Using VASP 6.6.1 with HSEsol, I obtained band gaps for 6 crystals of space group R3m. These are listed in the table. For the structures, I used those obtained earlier by relaxation with PBE. I derived the mean atomic mass from each formula. It is not a calculated result.

| crystal | band gap (eV) | mean atomic mass (u) |
|---|---|---|
| Zn2TeSe | 1.31 | 84 |
| Cd2TeSe | 0.86 | 108 |
| VAlC2 | 1.35 | 25 |
| LaCuNCl | 3.22 | 63 |
| Hg2TeSe | 0.00 | 152 |
| GaSbAs2 | 0.00 | 85 |

On the whole, a larger band gap goes with a lower mean atomic mass in this table. An exception is Cd2TeSe: its band gap (0.86 eV) is larger than that of GaSbAs2 (0.00 eV), yet its mean atomic mass (108 u) is higher than that of GaSbAs2 (85 u).